The values in the table below are the maximum atomic spin moment, substitution energy and maximum gap near the Fermi level of 8 nitrogen-doped crystals, calculated with PBE using VASP.

| crystal | crystal structure | defect | max. spin moment of an atom (μB) | substitution energy (eV) | max. gap near the Fermi level (eV) |
|---|---|---|---|---|---|
| ZrTiPb2O6 | P4mm | N-doped, cell of 40 atoms | 0.41 | 5.22 | 1.335 |
| Na2TaNbO6 | R3 | N-doped, cell of 30 atoms | 0.46 | 5.13 | 1.589 |
| TiO2 | P3_121 | N-doped, cell of 27 atoms | 0.53 | 5.37 | 1.917 |
| Hf2TiSnO8 | P2 | N-doped, cell of 48 atoms | 0.53 | 5.16 | 1.834 |
| TiSi2O6 | C2 | N-doped, cell of 36 atoms | 0.53 | 5.30 | 2.685 |
| SnSiO4 | P2_1 | N-doped, cell of 24 atoms | 0.55 | 4.82 | 1.740 |
| SiGeO4 | C222_1 | N-doped, cell of 24 atoms | 0.56 | 4.91 | 2.626 |
| GeSn3O8 | Immm | N-doped, cell of 24 atoms | 0.57 | 4.34 | 0.719 |

N-doped TiO2 comes out with the highest substitution energy in the table (5.37 eV), and N-doped GeSn3O8 with the lowest substitution energy (4.34 eV). The substitution energy and the maximum atomic spin moment broadly run against each other here, so that a higher substitution energy usually comes with a smaller maximum atomic spin moment.

N-doped TiO2 and N-doped ZrTiPb2O6 go against the trend. With a substitution energy of 5.37 eV, N-doped TiO2 lies above N-doped ZrTiPb2O6 at 5.22 eV, while its maximum atomic spin moment is larger, at 0.53 μB against 0.41 μB. The mean substitution energy is 5.26 eV for the 4 crystals that contain titanium and 4.80 eV for all the others.

Each defect is neutral, and its energy is for atoms exchanged with the pure elements.